**Table of band gap and formation energy for crystals that contain tin**

Calculated band gap and formation energy are given below for 9 crystals that contain tin. All values were obtained with PBEsol using GPAW.

```
crystal,band gap (eV),formation energy (eV/atom)
Rb2SnPbF6 (P4/mmm),1.9,-2.4161
SrTiSnPbO6 (P4/mmm),1.8,-2.3181
GeSnPb2S6 (Amm2),1.1,-0.3810
WSnO4 (Pnna),0.8,-1.9337
Si2Sn (Pm),0.2,0.1234
NbSi5SnC5 (Pm),0.0,0.1309
Zr3Nb3SnSb (R3),0.0,-0.3219
Cd4Ge3SnAs8 (C2),0.0,-0.0582
FeOs2Sn (Heusler),0.0,0.4071
```

The 3 crystals that contain lead have a mean band gap of 1.6 eV. For the remainder the mean is 0.2 eV. On the whole, the formation energy tends to be lower where the band gap is larger. Compare Si2Sn and Zr3Nb3SnSb: the band gap is larger for Si2Sn (0.2 eV as opposed to 0.0 eV), yet the formation energy of Si2Sn is higher, at 0.1234 eV/atom against −0.3219 eV/atom.